Maximum atomic spin moment and band gap on the k-point mesh of crystals of space group R-3c

For 7 crystals of space group R-3c, the table reports maximum atomic spin moment and band gap on the k-point mesh as obtained from calculations with PBE+U. These calculations were carried out in VASP. A gap below 0.1 eV counts as zero. The mean atomic mass requires no calculation beyond the formula of each crystal.

| crystal | mean atomic mass (u) | max. spin moment of an atom (μB) | gap on the k-point mesh (eV) |
|---|---|---|---|
| MnCO3 | 22.99 | 4.7 | 4.02 |
| BaHfFe2O6 | 52.35 | 4.2 | 2.91 |
| Sr3Cr2O6 | 42.08 | 2.9 | 2.61 |
| CaFe3O4 | 33.95 | 3.7 | 1.85 |
| NiCuF3 | 35.85 | 1.8 | 0.30 |
| VPdPb3O6 | 79.54 | 1.6 | 0.00 |
| Sr3FeRuO6 | 46.89 | 3.9 | 0.00 |

Where the band gap on the k-point mesh is larger, the maximum atomic spin moment is usually larger as well. Sr3Cr2O6 runs against this tendency when compared with Sr3FeRuO6. Its band gap on the k-point mesh is larger, with 2.61 eV as opposed to 0.00 eV. Its maximum atomic spin moment, however, is smaller, with 2.9 μB as opposed to 3.9 μB. The 3 crystals that contain iron have a mean maximum atomic spin moment of 3.9 μB. The remaining crystals average 2.8 μB.